Below are calculated values of the change in volume per atom and density of states near the Fermi level for 16 point defects in crystals that contain silicon, obtained with PBE in GPAW 26.7.0.

\begin{tabular}{lrrrr}
\hline
crystal & crystal structure & defect & change in volume (\%) & DOS within 0.4 eV of the Fermi level (states/eV per atom) \\
\hline
LaTiSi2 & Pmc2\_1 & 12.5\% Nb & 0.0 & 0.78 \\
Ti3NiSi4 & Pmc2\_1 & 16.7\% Ta & 0.3 & 0.55 \\
Co2NiSi6 & P-3m1 & 16.7\% In & 10.0 & 0.35 \\
TaSiC2 & P6\_3mc & B-doped, cell of 32 atoms & -2.0 & 0.33 \\
Pt3SiGe & Cmcm & Sn-doped, cell of 30 atoms & 1.3 & 0.33 \\
CoSi2 & fluorite & Cu-doped, cell of 24 atoms & 1.2 & 0.29 \\
CoNiSi4 & Pmmn & Fe-doped, cell of 24 atoms & 0.1 & 0.25 \\
Pt4Si3Ge & Pm & 16.7\% In & 3.4 & 0.25 \\
W5Si8Ge2 & C2/m & 10\% Ta & 0.7 & 0.20 \\
SiGe2Sn & P-4m2 & 25\% Ga & 1.1 & 0.19 \\
SiGe2Pb & R3m & 25\% Ga & -4.7 & 0.17 \\
Si5Ge3SnC3 & P3m1 & Bi-doped, cell of 36 atoms & 2.0 & 0.15 \\
Si4Ge3C & Amm2 & Al-doped, cell of 32 atoms & 0.1 & 0.15 \\
Si5Sn3 & P3m1 & Mg-doped, cell of 32 atoms & 1.2 & 0.15 \\
Si5Ge2C & R3m & As-doped, cell of 32 atoms & 0.2 & 0.11 \\
Si5GeSnC5 & P3m1 & Al-doped, cell of 48 atoms & 0.7 & 0.10 \\
\hline
\end{tabular}

LaTiSi2 with 12.5% Nb stands out with the highest density of states near the Fermi level, 0.78 states/eV per atom, whereas the lowest value, 0.10 states/eV per atom, is found for Al-doped Si5GeSnC5. Sorting the crystals by change in volume per atom gives no clear ordering of the density of states near the Fermi level.